Listed below are the volume per atom and density of 9 crystals of three elements, as calculated with SevenNet-l3i5 in SevenNet 0.13.0.

<table>
<tr><th>crystal</th><th>volume per atom (Å³)</th><th>density (g/cm³)</th></tr>
<tr><td>CaZrS3 (Pnma)</td><td>22.46</td><td>3.4</td></tr>
<tr><td>Al2TeC (R3m)</td><td>18.53</td><td>4.3</td></tr>
<tr><td>NaMnP (P4/nmm)</td><td>16.91</td><td>3.6</td></tr>
<tr><td>TiNbSi4 (Amm2)</td><td>14.83</td><td>4.7</td></tr>
<tr><td>TiPb3O6 (P4/mmm)</td><td>14.30</td><td>8.9</td></tr>
<tr><td>TiVSi4 (Amm2)</td><td>13.82</td><td>4.2</td></tr>
<tr><td>YGaO3 (P6_3/mmc)</td><td>12.81</td><td>5.4</td></tr>
<tr><td>Al2CoNi (Cm)</td><td>12.16</td><td>5.9</td></tr>
<tr><td>GaInN2 (R-3m)</td><td>11.43</td><td>7.7</td></tr>
</table>

An inverse relation between volume per atom and density is seen: the crystals with a larger volume per atom mostly show a lower density. The tendency does not hold for TiNbSi4 and TiVSi4. With a volume per atom of 14.83 Å³, TiNbSi4 exceeds TiVSi4 (13.82 Å³), but its density, 4.7 g/cm³, is higher than that of TiVSi4, 4.2 g/cm³. The greater density of TiNbSi4 cannot be attributed to closer packing, since its volume per atom is larger than that of TiVSi4. It arises instead from heavier atoms, with a mean mass of 42.19 u against 35.19 u. Values of the volume per atom range from 11.43 Å³ for GaInN2 to 22.46 Å³ for CaZrS3.